**Point defects in crystals that contain silicon: outward shift of the neighbours and maximum shift of a host atom**

We calculate the outward shift of the neighbours and maximum shift of a host atom of 19 point defects in crystals that contain silicon. We use PET-MAD-S 1.6 and run the calculations in UPET 0.3.1. The table below shows the results.

```
crystal      crystal structure                                                                 defect  mean outward shift of neighbours (Å)  max. shift of a host atom (Å)
Si7C                      Amm2                                     Si-on-C antisite, cell of 32 atoms                                  0.31                           0.33
Ti5Si3C               P6_3/mcm                                     Si-on-C antisite, cell of 36 atoms                                  0.23                           0.23
Mg2Pd3Si                  R-3m                                    Pd-on-Si antisite, cell of 24 atoms                                  0.16                           0.20
Y10Si3Ge3                P-62m                             Y vacancy (next to 3 Ge), cell of 31 atoms                                  0.12                           0.20
Sr5Si2Se                P4/mmm                                    Se-on-Si antisite, cell of 32 atoms                                  0.10                           0.41
SiGeSn2                   P3m1                                    Ge-on-Si antisite, cell of 36 atoms                                  0.06                           0.06
TaWMo2Si8                 Pmmm      Ta-on-Si antisite (next to 4 Mo, 5 Si and 1 Ta), cell of 24 atoms                                  0.04                           0.05
Si2Ge7Sn                   R3m            Ge-on-Si antisite (next to 3 Ge and 1 Sn), cell of 40 atoms                                  0.04                           0.05
AlMo6Si                   Pm-3                                    Mo-on-Al antisite, cell of 32 atoms                                  0.01                           0.02
Zr3TiPt4Si4                 Pm                      Si-on-Pt antisite (site 1 of 4), cell of 24 atoms                                 −0.02                           0.17
HfPdSi                    Pnma                                           Pd vacancy, cell of 23 atoms                                 −0.03                           0.10
Ta5Si3                  I4/mcm                            Ta vacancy (11-fold site), cell of 31 atoms                                 −0.04                           0.18
Si4Ge                     R-3m                                    Si-on-Ge antisite, cell of 30 atoms                                 −0.04                           0.04
HfTiSi2                 Pmc2_1                             Hf vacancy (site 1 of 2), cell of 31 atoms                                 −0.07                           0.14
HfTiSi4                   Amm2  Ti vacancy, −2.4% biaxial strain in the (010) plane, cell of 29 atoms                                 −0.10                           0.18
YNbSi4                    Amm2                                           Nb vacancy, cell of 29 atoms                                 −0.12                           0.15
MoSi3C4                   P3m1                              C vacancy (site 3 of 4), cell of 31 atoms                                 −0.14                           0.20
Si4Ge3Sn                  Pmm2                             Si vacancy (site 3 of 4), cell of 31 atoms                                 −0.22                           0.35
Si3Ge2                    Imm2                             Si vacancy (site 5 of 6), cell of 29 atoms                                 −0.25                           0.28
```

Compare the outward shift of the neighbours with the maximum shift of a host atom. No clear trend links them in this set. The 3 crystals that contain carbon have a mean outward shift of the neighbours of 0.13 Å. The others have a mean of −0.02 Å.